# Volume per atom, formation energy, density of states near the Fermi level and density computed for crystals of space group C222

11 crystals of space group C222 were calculated with r2SCAN in VASP 6.6.1. The table gives their volume per atom, formation energy, density of states near the Fermi level and density.

```
crystal   volume per atom (Å³)  formation energy (eV/atom)  DOS within 0.2 eV of the Fermi level (states/eV per atom)  density (g/cm³)
AuPdBi8                  29.26                       0.027                                                       0.55             11.2
CoAuSn8                  23.61                       0.031                                                       0.35              8.5
Ga5Pb3                   24.00                       0.132                                                       0.42              8.4
NiAuSn8                  23.99                      −0.005                                                       0.36              8.3
AgAuSn8                  25.63                       0.088                                                       0.43              8.1
NiPdSn8                  23.38                      −0.079                                                       0.35              7.9
CoNiSn8                  22.74                       0.031                                                       0.40              7.8
Si5Pb3                   22.19                       0.418                                                       0.43              7.1
GaInSb2                  25.57                       0.019                                                       0.37              6.9
HfNb2Si6                 14.99                      −0.514                                                       0.21              6.6
Ti2TaAl6                 16.61                      −0.124                                                       0.99              4.9
```

AuPdBi8 has the highest density in the table, 11.2 g/cm³, and Ti2TaAl6 the lowest, 4.9 g/cm³. As a rule, the entries with larger volumes per atom also show higher densities. Compare AgAuSn8 with CoAuSn8: volume per atom 25.63 Å³ and 23.61 Å³, density 8.1 g/cm³ and 8.5 g/cm³. Here the larger volume per atom comes with the lower density. The density is set by the mean atomic mass and the volume per atom: mass divided by volume, with a factor of 1.6605 to go from u per Å³ to g/cm³. 4 entries contain gold. Their density averages 9.0 g/cm³, compared with 7.1 g/cm³ for the others.